The table below lists the mean nearest-neighbour distance and surface energy of 11 films with (11-20) faces, all calculated with CHGNet 0.3.0 in the chgnet package.

| crystal | crystal structure | film | mean nearest-neighbour distance (Å) | surface energy (J/m²) |
|---|---|---|---|---|
| ZrRuN2(11-20) | R-3m | 6.6 Å | 2.0462 | 0.359 |
| Al3Cu2(11-20) | P-3m1 | 6.1 Å | 2.5063 | 0.739 |
| AlInP2(11-20) | R3m | 8.0 Å | 2.3934 | 0.359 |
| CoRh(11-20) | R-3m | 6.6 Å | 2.4934 | 1.774 |
| AgRu(11-20) | R-3m | 6.8 Å | 2.6145 | 1.071 |
| Ca2Zn2SeS3(11-20) | P3m1 | 8.3 Å | 2.4529 | 0.284 |
| SnPbTe2(11-20) | R-3m | 4.5 Å | 2.9686 | 0.120 |
| AlSb(11-20) | wurtzite | 8.8 Å | 2.6356 | 0.296 |
| NaCu4S4(11-20) | P-3m1 | 5.6 Å | 2.2469 | 0.224 |
| Al2Co(11-20) | CdI2 type | 5.5 Å | 2.3372 | 1.354 |
| Sc2SeC(11-20) | R-3m | 7.0 Å | 2.3654 | 1.107 |

As far as this table goes, the surface energy and the mean nearest-neighbour distance seem to be unrelated. For mean nearest-neighbour distance, SnPbTe2(11-20) sits at the upper end of the table with 2.9686 Å and ZrRuN2(11-20) at the lower end with 2.0462 Å.